## Table of maximum atomic spin moment, degree of spin polarisation near the Fermi level and density of states near the Fermi level for crystals of space group P3m1

Here we compare 10 crystals of space group P3m1. We calculate their maximum atomic spin moment, degree of spin polarisation near the Fermi level and density of states near the Fermi level with PBEsol, using GPAW 26.7.0. The mean atomic mass does not come from the calculations. It follows from the formula.

```
crystal     max. spin moment of an atom (μB)  mean atomic mass (u)  degree of spin polarisation (%)  DOS within 0.2 eV of the Fermi level (states/eV per atom)
NbCo3Ru2                                 1.3                 78.64                             6.53                                                       1.15
CoNiPt                                   1.8                104.24                            69.22                                                       1.14
VFeC                                     0.8                 39.60                             2.96                                                       1.04
Co2NCl                                   1.6                 41.83                            38.29                                                       0.96
Cu2NCl                                   0.2                 44.14                            23.88                                                       0.93
In4Co3Au                                 1.7                104.13                            54.02                                                       0.87
Co2NiPt                                  1.8                 92.91                            59.26                                                       0.87
MnCoMo2Ge2                               2.6                 75.17                             0.52                                                       0.65
FeNiSbCl                                 2.5                 67.94                             0.58                                                       0.65
CrPb2TeSe2                               2.9                125.32                             5.36                                                       0.32
```

The maximum atomic spin moment and the density of states near the Fermi level mostly move in opposite directions in this table. The tendency fails for CoNiPt against Cu2NCl: the maximum atomic spin moment of CoNiPt is larger (1.8 μB versus 0.2 μB), and still its density of states near the Fermi level is higher (1.14 states/eV per atom versus 0.93 states/eV per atom). The density of states near the Fermi level ranges from 0.32 states/eV per atom for CrPb2TeSe2 to 1.15 states/eV per atom for NbCo3Ru2.